**A table of density and elastic constant C12 for crystals that contain aluminium**

Using VASP with PBEsol, the density and elastic constant C12 were calculated for 11 crystals that contain aluminium, and the table below gives the values.

```
crystal	structure	density (g/cm³)	C12 (GPa)
AlCdPS	R3m	3.8	50.39
AlB2SbP2	I-4m2	3.9	33.88
Al2BSbAs2	I-4m2	4.3	30.77
AlGaHgS4	I-4	4.6	28.16
Al2NiCu	Heusler	6.0	134.65
AlAgO2	P6_3/mmc	6.3	86.02
TiTaAl2	P4/mmm	7.3	52.49
Ta2Al3Cu	R-3m	9.5	78.02
HfAlAu	half-Heusler	11.2	102.97
AlIrMo2	P4/mmm	11.6	108.00
LiAlAu2	Heusler	11.9	103.22
```

With 134.65 GPa, Al2NiCu shows the highest elastic constant C12 of the set, whereas AlGaHgS4, at 28.16 GPa, shows the lowest elastic constant C12. In most cases, a crystal with a higher elastic constant C12 also has a higher density. An exception to the tendency is found in AlCdPS and AlGaHgS4, where the elastic constant C12 is higher for AlCdPS (50.39 GPa versus 28.16 GPa) while the density of AlCdPS is lower (3.8 g/cm³ versus 4.6 g/cm³). Whether all of these crystals can actually be made is not shown by calculations of this kind, and some of them exist only on paper.